MACE was used with MACE-MPA-0 to calculate formation energy and mean nearest-neighbour distance. The calculations cover 8 crystals of space group R-3m. The table below gives the results. Unlike the other values, the mean atomic mass requires no calculation. The formula determines it.

| crystal | formation energy (eV/atom) | mean nearest-neighbour distance (Å) | mean atomic mass (u) |
|---|---|---|---|
| Sc2AsO | −2.026 | 2.451 | 45.21 |
| YZrN2 | −1.772 | 2.345 | 52.04 |
| Mn2Fe5 | 0.061 | 2.456 | 55.59 |
| Ga2SbP | −0.023 | 2.653 | 73.05 |
| Cu3Rh | 0.039 | 2.580 | 73.39 |
| InCo4Ni2Sb | 0.125 | 2.514 | 73.71 |
| GdGa | −0.408 | 3.043 | 113.49 |
| Cs4HfSnI12 | −1.267 | 3.200 | 130.65 |

Sorting by mean atomic mass gives a rough picture of the mean nearest-neighbour distance. Crystals with a higher mean atomic mass mostly also have a larger mean nearest-neighbour distance. Compare InCo4Ni2Sb with Ga2SbP. The mean atomic mass is 73.71 u for InCo4Ni2Sb and 73.05 u for Ga2SbP, so it is higher for InCo4Ni2Sb. The mean nearest-neighbour distance is 2.514 Å for InCo4Ni2Sb and 2.653 Å for Ga2SbP, which is smaller for InCo4Ni2Sb. Of all crystals in the table, Cs4HfSnI12 has the largest mean nearest-neighbour distance, with 3.200 Å. YZrN2 has the smallest, with 2.345 Å.